**Table of formation energy, volume per atom and density of states near the Fermi level for crystals of three elements**

None of the numbers below were measured. The formation energy, volume per atom and density of states near the Fermi level of these 13 crystals of three elements were calculated with PBE in VASP.

| crystal | structure | formation energy (eV/atom) | volume per atom (Å³) | DOS within 0.2 eV of the Fermi level (states/eV per atom) |
|---|---|---|---|---|
| YCuAs2 | P4/nmm | -0.828 | 18.96 | 0.26 |
| NbW2Si6 | Fmmm | -0.386 | 14.02 | 0.28 |
| NaAuHg | P-6m2 | -0.250 | 23.11 | 0.29 |
| Zn3Ga3Pt4 | P2/m | -0.518 | 16.75 | 0.37 |
| InAgSe2 | P4/mmm | -0.284 | 23.02 | 0.42 |
| Ni4PtSi3 | R3 | -0.445 | 12.14 | 0.49 |
| HfNb3Si4 | Pm | -0.624 | 15.91 | 0.53 |
| YZnPb | Imma | -0.245 | 24.46 | 0.72 |
| LaZn2Al2 | P-3m1 | -0.131 | 22.88 | 0.76 |
| VWSi | I4mm | -0.211 | 14.02 | 0.83 |
| NbVMn | Imma | -0.177 | 14.24 | 0.98 |
| Mn6AlGe | P4/mmm | -0.044 | 12.13 | 1.20 |
| Co2AgSn | Heusler | 0.223 | 14.68 | 1.28 |

Co2AgSn has the highest formation energy in the table, at 0.223 eV/atom, and YCuAs2 the lowest, at -0.828 eV/atom. Crystals with a higher density of states near the Fermi level tend to have a higher formation energy as well, though not in every case. The trend does not hold for HfNb3Si4 and NaAuHg. With 0.53 states/eV per atom against 0.29 states/eV per atom, HfNb3Si4 is the one whose density of states near the Fermi level is higher, but its formation energy is lower (-0.624 eV/atom against -0.250 eV/atom). The same thing happens with Zn3Ga3Pt4 and NbW2Si6. With 0.37 states/eV per atom, Zn3Ga3Pt4 has the higher density of states near the Fermi level of the two (NbW2Si6 has 0.28 states/eV per atom), and still its formation energy is lower, at -0.518 eV/atom against -0.386 eV/atom for NbW2Si6.